The following table gives the maximum gap near the Fermi level and distance to the site's neighbours of 17 point defects in crystals that contain silicon, as calculated in the unnamed plane-wave code with r2SCAN.

\begin{tabular}{lrrrr}
\hline
crystal & crystal structure & defect & max. gap near the Fermi level (eV) & mean distance to neighbours (Å) \\
\hline
Cu2HgSiTe4 & I-42m & Cd-doped, cell of 32 atoms & 0.205 & 2.8159 \\
RuSi & P2\_13 & Os-doped, cell of 32 atoms & 0.270 & 2.7003 \\
AlSiP3 & Pnma & As-doped, cell of 40 atoms & 0.472 & 2.3506 \\
Si3Ge11 & Cm & Sb-doped, cell of 28 atoms & 0.511 & 2.6426 \\
SiGe9 & I-4m2 & Al-doped, cell of 50 atoms & 0.540 & 2.4638 \\
Cd2Si2As3P & C2 & S-doped, cell of 32 atoms & 1.052 & 2.5128 \\
ZnCdSi2As4 & I-4 & Tl-doped, cell of 40 atoms & 1.128 & 2.7165 \\
Si4SnC5 & R3m & Ge-doped, cell of 70 atoms & 1.382 & 1.9937 \\
Si2GeN4 & Imma & S-doped, cell of 28 atoms & 1.530 & 2.2129 \\
ZrSiO4 & I4\_1/amd & C-doped, cell of 36 atoms & 1.794 & 1.7802 \\
SiGeO4 & C222\_1 & P-doped, cell of 24 atoms & 1.967 & 2.2403 \\
SiC & P6\_3mc & Al-doped, cell of 32 atoms & 2.426 & 1.9746 \\
Si3N4 & P31c & Te-doped, cell of 28 atoms & 2.479 & 2.0541 \\
Hf2SiSnO8 & I-4m2 & Sb-doped, cell of 48 atoms & 2.862 & 1.9386 \\
SiS2 & I-42d & Ge-doped, cell of 48 atoms & 3.314 & 2.2277 \\
SiGe3O8 & C2 & Al-doped, cell of 24 atoms & 4.591 & 1.7441 \\
Mg2SiO4 & Cmc2\_1 & Ga-doped, cell of 42 atoms & 5.435 & 1.9737 \\
\hline
\end{tabular}

At the upper end of the distance to the site's neighbours values is Cd-doped Cu2HgSiTe4, with 2.8159 Å. At the lower end is Al-doped SiGe3O8, with 1.7441 Å. In most cases, a larger maximum gap near the Fermi level goes together with a smaller distance to the site's neighbours. Compare Ge-doped SiS2 and C-doped ZrSiO4: the maximum gap near the Fermi level is larger for Ge-doped SiS2 (3.314 eV as opposed to 1.794 eV), yet the distance to the site's neighbours of Ge-doped SiS2 is larger, at 2.2277 Å against 1.7802 Å. A further exception appears for Tl-doped ZnCdSi2As4 and As-doped AlSiP3. Although the maximum gap near the Fermi level of Tl-doped ZnCdSi2As4 (1.128 eV) is larger than that of As-doped AlSiP3 (0.472 eV), the distance to the site's neighbours of Tl-doped ZnCdSi2As4, 2.7165 Å, is larger than the 2.3506 Å found for As-doped AlSiP3. Averaged over the 5 crystals that contain oxygen, the distance to the site's neighbours is 1.9354 Å, compared with 2.3888 Å for the rest.